On the gap between filled and empty levels and defect formation energy of point defects in crystals that contain selenium

Calculations with r2SCAN+D3(BJ) in VASP provide the gap between filled and empty levels and defect formation energy of the 8 point defects in crystals that contain selenium gathered in the table below.

| crystal | crystal structure | defect | gap between filled and empty levels (eV) | defect formation energy (eV) |
|---|---|---|---|---|
| Bi3Sb3Te5Se4 | Cm | Bi-on-Te antisite (next to 1 Bi and 2 Sb), cell of 30 atoms | 0.000 | 0.669 |
| ScSb3Te2Se4 | R3m | H interstitial, cell of 31 atoms | 0.000 | 1.139 |
| PtSnSe2S2 | P3m1 | Sn-on-Se antisite (next to 3 Pt), cell of 24 atoms | 0.000 | 1.155 |
| Hf2Sn2Se5S3 | P3m1 | Hf interstitial, cell of 37 atoms | 0.000 | -2.115 |
| Se | P3_121 | Se vacancy, cell of 26 atoms | 0.335 | 1.426 |
| GaInSe2 | P3m1 | Se vacancy (site 1 of 6), cell of 35 atoms | 0.453 | 3.537 |
| Mo2Se3S | P3m1 | S interstitial, cell of 25 atoms | 0.472 | 2.321 |
| SiSe2 | P2_1/c | Si vacancy (site 2 of 2), cell of 23 atoms | 2.146 | 2.255 |

The defect formation energy broadly follows the gap between filled and empty levels, so that crystals whose gap between filled and empty levels is larger tend to have a defect formation energy that is higher too. Compare the Si vacancy in SiSe2 and the Se vacancy in GaInSe2. Although the gap between filled and empty levels of the Si vacancy in SiSe2 is larger (2.146 eV against 0.453 eV), its defect formation energy (2.255 eV) is lower than the 3.537 eV of the Se vacancy in GaInSe2.